## Computed values of work function and net spin moment per atom for films with (110) faces

The table below lists the work function and net spin moment per atom of 9 films with (110) faces, calculated with PBE in VASP. The crystal structures were relaxed beforehand with PBEsol.

\begin{tabular}{lrrrr}
\hline
crystal & crystal structure & film & work function (eV) & net moment per atom (μB) \\
\hline
Ta2Fe(110) & – & 14 Å, Fe at the surface & 4.02 & 0.70 \\
MnInNi2(110) & Heusler & 8.4 Å & 4.46 & 1.09 \\
MnCo2Si(110) & Heusler & 7.9 Å & 4.75 & 1.12 \\
MnPtAs(110) & half-Heusler & 6.3 Å & 4.59 & 1.33 \\
Fe3Si(110) & Fm-3m & 7.9 Å & 4.78 & 1.45 \\
MnZn(110) & CsCl type & 8.3 Å & 4.65 & 1.57 \\
Fe3Co5Ag2(110) & – & 10 Å, Ag at the surface & 4.72 & 1.62 \\
Fe2CoNi(110) & – & 8 Å, Ni at the surface & 4.68 & 2.04 \\
FeCo(110) & CsCl type & 9.9 Å & 4.84 & 2.21 \\
\hline
\end{tabular}

The work function ranges from 4.02 eV for Ta2Fe(110) to 4.84 eV for FeCo(110). In most cases, a crystal with a larger work function also has a larger net spin moment per atom. MnCo2Si(110) and MnZn(110) run against this tendency. MnCo2Si(110) has the larger work function of the two (4.75 eV against 4.65 eV), yet its net spin moment per atom is smaller (1.12 μB against 1.57 μB). Taking the 4 crystals that contain cobalt as a group gives a mean work function of 4.75 eV, compared with 4.50 eV for the rest of the table.